A table of shear modulus and elastic constant C12 for crystals of space group R3m that contain antimony

In this example, UPET 0.3.1 and PET-OMat-S were used to calculate the shear modulus and elastic constant C12 for 8 crystals of space group R3m that contain antimony, and the results are collected in the table below.

| crystal | shear modulus (GPa) | C12 (GPa) |
|---|---|---|
| V2MnCoSb2 | 60 | 76.73 |
| In2B2SbAsN2 | 51 | 56.95 |
| Mn2CoPdSb2 | 39 | 82.34 |
| Ga4B3Sb7 | 34 | 31.34 |
| Al4BSb2As3 | 31 | 38.11 |
| AlGa6Sb7 | 30 | 26.54 |
| Ga4In3Sb7 | 21 | 25.76 |
| InCu2BiSb2 | 11 | 46.67 |

One trend stands out: when the elastic constant C12 is higher, the shear modulus is in most cases higher too. Exceptions do occur, such as InCu2BiSb2 compared with Ga4B3Sb7. With 46.67 GPa against 31.34 GPa, InCu2BiSb2 has the higher elastic constant C12, but its shear modulus (11 GPa) is lower than that of Ga4B3Sb7 (34 GPa). A quick scan shows that the shear modulus ranges from 11 GPa for InCu2BiSb2 up to 60 GPa for V2MnCoSb2.